**Mean nearest-neighbour distance, minimum optical phonon frequency, elastic constant C33 and bulk modulus of crystals that contain indium**

We calculated the mean nearest-neighbour distance, minimum optical phonon frequency, elastic constant C33 and bulk modulus of 12 crystals that contain indium with PET-MAD-S 1.6. The calculations were run in UPET. The results are in the table.

| crystal | mean nearest-neighbour distance (Å) | min. optical phonon at Γ (cm⁻¹) | C33 (GPa) | bulk modulus (GPa) |
|---|---|---|---|---|
| YAl2InN4 (P3m1) | 1.965 | 60.61 | 303.4 | 154 |
| ScAlIn2N4 (I-42m) | 2.001 | 144.38 | 193.9 | 153 |
| Ga5InAs2N4 (P3m1) | 2.046 | 27.06 | 126.1 | 80 |
| Y2Sc4InN7 (R3m) | 2.304 | 76.60 | 370.9 | 175 |
| In6SbAs3N2 (P3m1) | 2.414 | 26.58 | 130.5 | 65 |
| GaInAsP (P3m1) | 2.438 | 59.54 | 145.9 | 64 |
| In4SbAs2P (R3m) | 2.631 | 33.50 | 102.3 | 54 |
| Ga6InSb7 (R3m) | 2.666 | 24.26 | 95.7 | 47 |
| InCuSn (R-3m) | 2.737 | 55.53 | 84.1 | 63 |
| In4AuIr (R-3m) | 2.747 | 43.34 | 118.2 | 86 |
| Zr2TiIn (P4/mmm) | 3.070 | 92.79 | 125.4 | 87 |
| Sr2InCdHg4 (R-3m) | 3.222 | 27.78 | 52.4 | 39 |

- ScAlIn2N4 has the highest minimum optical phonon frequency in the table, at 144.38 cm⁻¹. Ga6InSb7 has the lowest minimum optical phonon frequency, at 24.26 cm⁻¹.
- In most cases, a higher minimum optical phonon frequency goes with a higher bulk modulus. There may be exceptions.
- Compare In4SbAs2P with In6SbAs3N2. The minimum optical phonon frequency is higher for In4SbAs2P (33.50 cm⁻¹) than for In6SbAs3N2 (26.58 cm⁻¹). But the bulk modulus of In4SbAs2P (54 GPa) is lower than that of In6SbAs3N2 (65 GPa).
- For minimum optical phonon frequency, YAl2InN4 and GaInAsP are almost equal (60.61 cm⁻¹ and 59.54 cm⁻¹). For bulk modulus, they are clearly apart (154 GPa and 64 GPa).

These results say nothing about whether the crystals can be made. Some of them exist only on paper.